I ran rev-vdW-DF2 calculations in VASP for 18 crystals of space group R3m, and the table collects the resulting density, formation energy and volume per atom. The mean atomic mass is not a result of the calculations. I read it off the formula.

\begin{tabular}{lrrrr}
\hline
crystal & density (g/cm³) & mean atomic mass (u) & formation energy (eV/atom) & volume per atom (Å³) \\
\hline
InSnBiTe4 & 6.92 & 136.13 & -0.255 & 32.7 \\
InGe2BiTe5 & 6.65 & 123.01 & -0.157 & 30.7 \\
ScGeBiTe4 & 6.50 & 119.57 & -0.531 & 30.6 \\
FeBiSbTe4 & 7.13 & 128.14 & -0.005 & 29.8 \\
ZnSnSe2 & 5.14 & 85.51 & -0.422 & 27.6 \\
GaInSe2 & 5.22 & 85.62 & -0.500 & 27.2 \\
GeSnSb2Se5 & 5.71 & 92.19 & -0.285 & 26.8 \\
ZnCdSeS & 4.93 & 72.21 & -0.696 & 24.3 \\
NiPd3Te4 & 8.35 & 111.04 & -0.241 & 22.1 \\
SiSn6C3 & 6.23 & 77.64 & 0.422 & 20.7 \\
MnSnS3 & 4.46 & 53.97 & -0.550 & 20.1 \\
NiSe & 7.20 & 68.83 & -0.310 & 15.9 \\
AlGaPN & 3.74 & 35.42 & -0.455 & 15.7 \\
Al4SnC2 & 3.80 & 35.81 & 0.037 & 15.7 \\
Al2Ga3P2N3 & 4.12 & 36.71 & -0.444 & 14.8 \\
GaMo2C & 8.65 & 68.41 & -0.164 & 13.1 \\
InPO3 & 5.40 & 38.76 & -1.675 & 11.9 \\
Si3SnC6 & 4.20 & 27.50 & 0.879 & 10.9 \\
\hline
\end{tabular}

Crystals with a higher density mostly turn out to have a higher mean atomic mass as well. The tendency does not hold for GaMo2C compared with ScGeBiTe4. Although the density of GaMo2C is higher (8.65 g/cm³ against 6.50 g/cm³), its mean atomic mass, 68.41 u, is lower than the 119.57 u of ScGeBiTe4. It may seem surprising that ScGeBiTe4, with its heavier atoms, is the less dense of the two. The explanation is the space each atom occupies, 30.6 Å³ for ScGeBiTe4 against 13.1 Å³ for GaMo2C. Because density is mean atomic mass over volume per atom, the larger volume outweighs the heavier mass. A further case is NiSe compared with GeSnSb2Se5. Here NiSe has the higher density (7.20 g/cm³, against 5.71 g/cm³ for GeSnSb2Se5), and still its mean atomic mass of 68.83 u is lower than the 92.19 u I obtained for GeSnSb2Se5. Why is GeSnSb2Se5 less dense than NiSe when its atoms weigh more? They are spread out more, at 26.8 Å³ per atom compared with 15.9 Å³. Density is simply the mean atomic mass divided by the volume per atom, and here the volume wins. With a density of 7.13 g/cm³ for FeBiSbTe4 and 7.20 g/cm³ for NiSe, the two are nearly alike in that respect. Their mean atomic masses, 128.14 u and 68.83 u, are not. On average, the density is 3.89 g/cm³ for the 3 crystals that contain aluminium and 6.18 g/cm³ for the rest.

Keep in mind that calculations of this sort leave open whether all of these crystals can be made, and some exist only on paper.